### A table of mean nearest-neighbour distance and density of states near the Fermi level for crystals of two elements

The table we put together listed the mean nearest-neighbour distance and density of states near the Fermi level of 11 crystals of two elements, all calculated with PBE in VASP.

```
crystal           mean nearest-neighbour distance (Å)  DOS within 0.2 eV of the Fermi level (states/eV per atom)
ZnAu (Fd-3m)                                     2.78                                                       0.26
TiN (NiAs type)                                  2.13                                                       0.37
Al3W2 (Fmmm)                                     2.69                                                       0.48
ScB2 (P6/mmm)                                    2.05                                                       0.31
VF2 (fluorite)                                   2.24                                                       0.71
Cu3Rh (Cmme)                                     2.52                                                       0.74
GaCu2 (I4/mmm)                                   2.58                                                       0.27
FeAg (R-3m)                                      2.75                                                       0.93
MnZn3 (P6_3/mmc)                                 2.68                                                       0.44
MnPd4 (I4/mmm)                                   2.72                                                       1.16
NbPt2 (Immm)                                     2.81                                                       0.58
```

Here density of states near the Fermi level did not follow mean nearest-neighbour distance in either direction in any clear way. ZnAu and FeAg had nearly the same mean nearest-neighbour distance, 2.78 Å and 2.75 Å, but clearly different densities of states near the Fermi level, 0.26 states/eV per atom and 0.93 states/eV per atom. NbPt2 stood out with the largest mean nearest-neighbour distance of the set, 2.81 Å, and ScB2 with the smallest mean nearest-neighbour distance, 2.05 Å.